# Calculated volume per atom, density and minimum direct gap of crystals of space group P-43m

Calculated with PBE in VASP, the volume per atom, density and minimum direct gap of 16 crystals of space group P-43m are set out below. As is usual for PBE, the volumes here are likely to be slightly too large, and the densities correspondingly slightly too low.

| crystal | volume per atom (Å³) | density (g/cm³) | minimum direct gap (eV) |
|---|---|---|---|
| AlB3P4 | 13.939 | 2.7 | 1.0 |
| MgZn3S4 | 20.886 | 3.5 | 2.3 |
| Zn3CdO4 | 13.450 | 5.7 | 0.3 |
| Rb4SeS4 | 35.306 | 2.9 | 1.5 |
| KLi7O4 | 10.247 | 2.0 | 4.0 |
| Sc3InN4 | 14.980 | 4.2 | 2.2 |
| KLi4Ag3S4 | 19.777 | 3.6 | 1.0 |
| Na3SrYSe4 | 32.873 | 3.2 | 2.6 |
| CaZn3O4 | 13.554 | 4.6 | 1.4 |
| Na3CuI4 | 40.572 | 3.3 | 2.1 |
| Zn4Se3O | 20.335 | 5.3 | 0.3 |
| Mg4Cu4AsP3 | 17.038 | 4.2 | 0.5 |
| Mg4TiN4 | 12.631 | 2.9 | 2.6 |
| MgCd3O4 | 15.710 | 5.6 | 0.5 |
| B4Sb3P | 16.518 | 5.5 | 0.9 |
| B4SbP3 | 13.235 | 4.0 | 0.9 |

Crystals with a larger minimum direct gap tend to have a lower density. Compare MgZn3S4 with AlB3P4: the minimum direct gap is 2.3 eV for MgZn3S4 and 1.0 eV for AlB3P4, so larger for MgZn3S4, whereas the density of MgZn3S4, 3.5 g/cm³, is higher than that of AlB3P4, 2.7 g/cm³.

CaZn3O4 and B4SbP3 likewise break the trend. The minimum direct gap of CaZn3O4 is larger, at 1.4 eV compared with 0.9 eV, whereas its density is higher: 4.6 g/cm³ against 4.0 g/cm³ for B4SbP3. Taking the 4 crystals that contain phosphorus separately gives a mean minimum direct gap of 0.8 eV, while the remaining crystals average 1.7 eV.